## Results for energy above the bulk, density of states near the Fermi level and work function of sheets that contain bromine

Calculated values of the energy above the bulk, density of states near the Fermi level and work function are reported here for 6 sheets that contain bromine. All calculations were carried out in VASP at the rev-vdW-DF2 level.

```
crystal          form  energy above the bulk (J/m²)  DOS within 0.2 eV of the Fermi level (states/eV per atom)  work function (eV)
VFeBr6   single layer                         0.250                                                      1.552                5.98
FeBr2        3 layers                         0.251                                                      0.939                5.42
CuBr2        3 layers                         0.274                                                      0.715                6.18
NiSBr    single layer                         0.292                                                      0.647                5.62
CoSBr        4 layers                         0.314                                                      0.298                5.89
PdBr2        3 layers                         0.360                                                      1.760                5.65
```

The highest energy above the bulk in the table is found for PdBr2 (0.360 J/m²), the lowest for VFeBr6 (0.250 J/m²). The values show no evident connection between the energy above the bulk and the work function.